# Table of surface energy and electron affinity for films with (100) faces

Calculated values of surface energy and electron affinity are tabulated for 13 films with (100) faces. The method is PBEsol and the program GPAW 26.7.0.

| crystal | crystal structure | film | surface energy (J/m²) | electron affinity (eV) |
|---|---|---|---|---|
| RbTlO(100) | P4/nmm | 10.2 Å | 0.1 | 2.79 |
| SrAlGaSe4(100) | P4/nbm | 15.3 Å | 0.3 | 4.13 |
| Cd5TeSe2S2(100) | Imm2 | 6.4 Å | 0.4 | 4.07 |
| NaCuSe(100) | P4/nmm | 4.0 Å | 0.4 | 2.69 |
| Zn2CdSeS2(100) | I-4m2 | 9.9 Å | 0.5 | 4.06 |
| In3As2N(100) | Imm2 | 4.0 Å | 0.5 | 3.73 |
| GaAlSb2(100) | P-4m2 | 10.9 Å | 0.6 | 4.24 |
| In2CuAgS4(100) | I-4 | 11.2 Å | 0.8 | 4.15 |
| SnSiO4(100) | P-42_1m | 8.9 Å | 1.1 | 5.73 |
| YSc2InN4(100) | I-4m2 | 6.9 Å | 1.1 | 2.89 |
| HfSnO4(100) | Cmmm | 10.2 Å | 1.1 | 6.19 |
| HfO2(100) | P4_2/nmc | 10.7 Å | 1.3 | 2.02 |
| TaAlO4(100) | C2/m | 17.4 Å | 1.6 | 3.95 |

The extremes of electron affinity are HfSnO4(100) with 6.19 eV and HfO2(100) with 2.02 eV. In this table the electron affinity and the surface energy show no clear relation.